Comparing gap between filled and empty levels and maximum atomic spin moment across point defects in crystals that contain manganese

Below, the table shows the gap between filled and empty levels and maximum atomic spin moment of 11 point defects in crystals that contain manganese, as we calculate them with r2SCAN+rVV10 in the unnamed code. Before these calculations, we relax the crystal structures with r2SCAN.

```
crystal     crystal structure                             defect  gap between filled and empty levels (eV)  max. spin moment of an atom (μB)
MnNiO3                    R-3       Mn vacancy, cell of 39 atoms                                     0.000                              2.44
MnMoO4                   P2/c       Mo vacancy, cell of 23 atoms                                     0.000                              2.86
MnAlO3                    P-1          N-doped, cell of 30 atoms                                     1.042                              3.22
MnHO2                  P2_1/c         Cl-doped, cell of 32 atoms                                     0.000                              3.89
Rb2MnS2                  Ibam       Mn vacancy, cell of 29 atoms                                     0.000                              4.13
Sc2MnSe4               spinel       Sc vacancy, cell of 27 atoms                                     0.000                              4.21
MnCO3                    R-3c   F interstitial, cell of 41 atoms                                     0.456                              4.25
MgMnCr4Se8              F-43m  Cr interstitial, cell of 29 atoms                                     0.000                              4.29
MnCdSe2                    Cm   H interstitial, cell of 33 atoms                                     1.158                              4.32
MnS                      R-3m        S vacancy, cell of 27 atoms                                     1.071                              4.32
Cs2MnTe2                 C2/c          K-doped, cell of 30 atoms                                     2.516                              4.35
```

As a rule, the table shows a larger maximum atomic spin moment for crystals whose gap between filled and empty levels is larger. Compared with the Cr interstitial in MgMnCr4Se8, N-doped MnAlO3 goes against the trend. It has a larger gap between filled and empty levels, 1.042 eV instead of 0.000 eV, and still its maximum atomic spin moment of 3.22 μB is smaller than the 4.29 μB of the Cr interstitial in MgMnCr4Se8. At 4.35 μB, the maximum atomic spin moment of K-doped Cs2MnTe2 is the largest maximum atomic spin moment in the table. The smallest maximum atomic spin moment belongs to the Mn vacancy in MnNiO3, with 2.44 μB.